Calculated formation energy, volume per atom and net spin moment per atom of crystals of space group C2

This table contains calculated formation energy, volume per atom and net spin moment per atom for 8 crystals of space group C2. Method: PBE+U. Program: VASP. The mean atomic mass is not a calculated result. It follows from the chemical formula.

<table>
<tr><th>crystal</th><th>formation energy (eV/atom)</th><th>volume per atom (Å³)</th><th>net moment per atom (μB)</th><th>mean atomic mass (u)</th></tr>
<tr><td>Na2Li4Cr2O7</td><td>-1.994</td><td>9.88</td><td>0.27</td><td>19.3</td></tr>
<tr><td>Mg2VFeO5</td><td>-2.394</td><td>10.91</td><td>0.22</td><td>26.2</td></tr>
<tr><td>BaNa2Mn6O14</td><td>-1.896</td><td>13.38</td><td>0.78</td><td>32.0</td></tr>
<tr><td>Mn5MoO8</td><td>-1.987</td><td>12.58</td><td>0.36</td><td>35.6</td></tr>
<tr><td>BaVCuF7</td><td>-3.120</td><td>13.90</td><td>0.00</td><td>38.5</td></tr>
<tr><td>Ba3Ti4V2O15</td><td>-3.276</td><td>13.16</td><td>0.08</td><td>39.4</td></tr>
<tr><td>Sr6Cr5O15</td><td>-2.686</td><td>13.63</td><td>0.46</td><td>39.4</td></tr>
<tr><td>La8Co4O17</td><td>-3.044</td><td>13.45</td><td>0.34</td><td>55.8</td></tr>
</table>

- Ba3Ti4V2O15 has the lowest formation energy in the table, at -3.276 eV/atom. The highest formation energy, -1.896 eV/atom, is found for BaNa2Mn6O14.
- Where the net spin moment per atom is larger, the formation energy is mostly higher as well.
- Against the trend, Sr6Cr5O15, although its net spin moment per atom (0.46 μB) is larger than that of Na2Li4Cr2O7 (0.27 μB), has a formation energy of -2.686 eV/atom, which is lower than the -1.994 eV/atom of Na2Li4Cr2O7.
- Mean formation energy: -2.930 eV/atom for the 3 crystals that contain vanadium, -2.321 eV/atom for the rest.

These results do not indicate whether every crystal listed can be made. Some of them exist only on paper.